**Crystals that contain scandium: calculated minimum direct gaps**

Calculations with TPSS in Quantum ESPRESSO supply the minimum direct gaps of the 9 crystals that contain scandium gathered in the following table. Before these calculations, the structures were relaxed with another method, r2SCAN. Only the mean atomic mass was not calculated, since it follows directly from the formula.

\begin{tabular}{lrrr}
\hline
crystal & structure & minimum direct gap (eV) & mean atomic mass (u) \\
\hline
La2ScAlO6 & P4/mmm & 3.0 & 45 \\
ScAlN2 & P4/mmm & 0.8 & 25 \\
YScO3 & R-3 & 4.8 & 36 \\
LaYSc2O6 & Cm & 3.6 & 41 \\
YScBN3 & Pm & 1.1 & 31 \\
YScAlN3 & P3m1 & 1.5 & 34 \\
Sc3AlN4 & Pmmm & 0.4 & 27 \\
YScO3 & R-3c & 4.0 & 36 \\
YScAlN3 & Pm & 0.7 & 34 \\
\hline
\end{tabular}

In general, a larger minimum direct gap goes together with a higher mean atomic mass, though not in every case. An exception appears with YScO3 (R-3) and La2ScAlO6. Although YScO3 (R-3) has the larger minimum direct gap (4.8 eV against 3.0 eV), its mean atomic mass of 36 u is lower than the 45 u of La2ScAlO6. At the top of the range in minimum direct gap stands YScO3 (R-3) with 4.8 eV, while Sc3AlN4, with 0.4 eV, sits at the bottom.